Density and lattice parameter a in a set of crystals of space group Pm that contain phosphorus

Here are 7 crystals of space group Pm that contain phosphorus. The columns show density and lattice parameter a. These are calculated values. The method is PBE+D3(BJ), and the program is SIESTA 5.4.2.

| crystal | density (g/cm³) | a (Å) |
|---|---|---|
| In4As3P | 5.243 | 7.072 |
| In8As3P5 | 4.972 | 6.963 |
| Al4As3P | 3.357 | 6.549 |
| Ga4As3P | 4.888 | 6.580 |
| Ga8As3P5 | 4.509 | 6.470 |
| Al8As3P5 | 2.880 | 6.445 |
| GaIn3As2P2 | 4.971 | 7.263 |

- There is a trend here. Where the density is higher, the lattice parameter a is mostly larger as well.
- In4As3P and GaIn3As2P2 break this trend. In4As3P has the higher density of the two, 5.243 g/cm³ against 4.971 g/cm³. Yet its lattice parameter a is smaller: 7.072 Å against 7.263 Å.
- Here the lattice parameter a grows steadily: Al4As3P 6.549 Å, Ga4As3P 6.580 Å, In4As3P 7.072 Å. The only change is one element, going down its group.
- Split the table into two groups. The 3 crystals that contain indium have a mean lattice parameter a of 7.099 Å. The rest average 6.511 Å.